**The effective electron mass, effective hole mass and minimum direct gap of crystals of four elements**

The calculations cover 10 crystals of four elements. They were run with r2SCAN+D3(BJ) in GPAW. The table collects the resulting effective electron mass, effective hole mass and minimum direct gap. The crystal structures were relaxed beforehand with PBEsol. The mean atomic mass is not a calculated result. It follows directly from the formula.

| crystal | structure | electron mass (mₑ) | hole mass (mₑ) | mean atomic mass (u) | minimum direct gap (eV) |
|---|---|---|---|---|---|
| KAg2PS4 | I-42m | 0.26 | 0.57 | 52 | 1.99 |
| ZnCdSeS | P3m1 | 0.14 | 0.36 | 72 | 1.16 |
| InBAsP | Pmn2_1 | 0.35 | 0.22 | 58 | 0.43 |
| MgZnCd2O4 | P3m1 | 0.17 | 0.59 | 47 | 0.48 |
| CdHgSeS | P3m1 | 0.05 | 0.13 | 106 | 0.32 |
| BaSrGa4Te8 | C2 | 0.20 | 0.28 | 109 | 0.86 |
| AlGaInAs3 | P3m1 | 0.06 | 0.14 | 73 | 0.65 |
| CdPbSeS | R3m | 0.22 | 0.45 | 108 | 1.28 |
| Ga2InAsP2 | P3m1 | 0.10 | 0.18 | 65 | 1.08 |
| Zn2SiGeN4 | Pc | 0.27 | 1.06 | 36 | 3.28 |

A larger effective hole mass usually means a larger minimum direct gap in this table. The link is a tendency, not an exact one. Compare MgZnCd2O4 with ZnCdSeS. The effective hole mass of MgZnCd2O4 is larger, 0.59 mₑ against 0.36 mₑ. But the minimum direct gap of MgZnCd2O4 is smaller, 0.48 eV against 1.16 eV. Of all crystals in the table, Zn2SiGeN4 has the largest effective hole mass, at 1.06 mₑ. The smallest effective hole mass belongs to CdHgSeS, at 0.13 mₑ.